Calculated densities of states near the Fermi level for crystals of four elements

For 12 crystals of four elements, I give the densities of states near the Fermi level below. These are calculated values, obtained with LDA as implemented in FLEUR. The geometries come from an earlier relaxation with r2SCAN. The column for mean atomic mass is derived from each formula, not computed.

```
crystal            DOS within 0.2 eV of the Fermi level (states/eV per atom)  mean atomic mass (u)
AgAuPd2Sn (P3m1)                                                       0.451                   127
CdPbSeS (P4/mmm)                                                       0.163                   108
In2Ni6BiSb (Pmm2)                                                      0.595                    91
ScBi2S4I (P4/mmm)                                                      0.158                    90
AlInSn4N2 (P-6m2)                                                      0.347                    81
BeAg2PbS4 (I-42m)                                                      0.336                    70
ZrTa2SiC4 (P3m1)                                                       0.605                    66
TiNb3Mo2C3 (P3m1)                                                      0.535                    62
Al5Ni3CuIr (P4mm)                                                      0.303                    57
Rb2PbClF6 (Fm-3m)                                                      0.856                    53
TiTaVSi6 (P2)                                                          0.300                    50
TiNbAlC (P-3m1)                                                        0.310                    45
```

The density of states near the Fermi level is highest for Rb2PbClF6 and lowest for ScBi2S4I, at 0.856 states/eV per atom and 0.158 states/eV per atom respectively. In this table, the density of states near the Fermi level and the mean atomic mass show no clear relation. Mean density of states near the Fermi level: 0.219 states/eV per atom for the 3 crystals that contain sulfur, 0.478 states/eV per atom for all others.